# Calculated formation energy and mean nearest-neighbour distance of crystals that contain tungsten

The following table contains calculated values of the formation energy and mean nearest-neighbour distance for 15 crystals that contain tungsten. The calculations were performed in VASP 6.6.1 with PBEsol.

| crystal | formation energy (eV/atom) | mean nearest-neighbour distance (Å) |
|---|---|---|
| VWN2 (Imm2) | -0.95 | 2.1093 |
| LuW6Sn6 (P6/mmm) | 0.12 | 2.8468 |
| TiNiWMoGe8 (Pm) | -0.17 | 2.5476 |
| Ta2NbWSe8 (P-1) | -0.53 | 2.5274 |
| Co2W2BAs (Pmn2_1) | -0.23 | 2.2406 |
| CrWO6 (Imma) | -1.79 | 1.7320 |
| Zr2HfW3N6 (P-6) | -1.24 | 2.0579 |
| Nb6WC2N5 (P3m1) | -0.95 | 2.1960 |
| TaWMoAs3 (R3) | -0.26 | 2.5565 |
| Co3WSi4 (R3) | -0.46 | 2.3138 |
| CrWO6 (P4/mmm) | -1.70 | 1.8339 |
| CrW3Mo2N6 (R3) | -0.53 | 2.1144 |
| VCrWO6 (P-42_1m) | -2.22 | 1.9311 |
| HfWSiGeO8 (Imm2) | -2.44 | 1.8541 |
| WO3 (P-42_1m) | -2.21 | 1.8081 |

- A tendency is apparent: where the mean nearest-neighbour distance is larger, the formation energy is usually higher as well.
- The tendency is not followed by HfWSiGeO8 and CrWO6 (Imma). Here HfWSiGeO8 has the larger mean nearest-neighbour distance, 1.8541 Å compared with 1.7320 Å, while its formation energy of -2.44 eV/atom is lower than the value of -1.79 eV/atom for CrWO6 (Imma).
- Of the crystals in the table, LuW6Sn6 has the largest mean nearest-neighbour distance, at 2.8468 Å, and CrWO6 (Imma) has the smallest, at 1.7320 Å.

It should be kept in mind that these calculations do not show whether every crystal listed can be made. Some are known only on paper.